# Comparing crystals of space group P3m1 that contain ruthenium by elastic constant C33 and Poisson's ratio

The table below lists the elastic constant C33 and Poisson's ratio of 11 crystals of space group P3m1 that contain ruthenium, all calculated with PET-OMat-S in UPET.

<table>
<tr><th>crystal</th><th>C33 (GPa)</th><th>Poisson's ratio</th></tr>
<tr><td>Ni5Ru3Si2Ge2</td><td>263</td><td>0.379</td></tr>
<tr><td>CuAgRu</td><td>242</td><td>0.336</td></tr>
<tr><td>HfNbRuN3</td><td>306</td><td>0.317</td></tr>
<tr><td>CoCu2Ru</td><td>281</td><td>0.304</td></tr>
<tr><td>Al4Ni2Ru2Mo</td><td>175</td><td>0.440</td></tr>
<tr><td>Al3NiIrRu</td><td>354</td><td>0.299</td></tr>
<tr><td>NiRhRu</td><td>447</td><td>0.275</td></tr>
<tr><td>NiIrRu</td><td>480</td><td>0.270</td></tr>
<tr><td>CoPdRuSi6</td><td>200</td><td>0.373</td></tr>
<tr><td>NiIrRu2</td><td>490</td><td>0.293</td></tr>
<tr><td>Co5Ir5Ru2</td><td>428</td><td>0.275</td></tr>
</table>

Next, compare elastic constant C33 and Poisson's ratio. In this table, a higher elastic constant C33 usually goes along with a lower Poisson's ratio. Exceptions do occur, such as NiIrRu2 compared with NiRhRu. With 490 GPa against 447 GPa, NiIrRu2 has the higher elastic constant C33, but its Poisson's ratio (0.293) is higher than that of NiRhRu (0.275). The highest elastic constant C33 belongs to NiIrRu2, at 490 GPa. At the other end sits Al4Ni2Ru2Mo, whose elastic constant C33 of 175 GPa is the lowest in the table. Here is another way to group the data. Taking only the 4 crystals that contain iridium, the mean elastic constant C33 is 438 GPa. All the others give 273 GPa.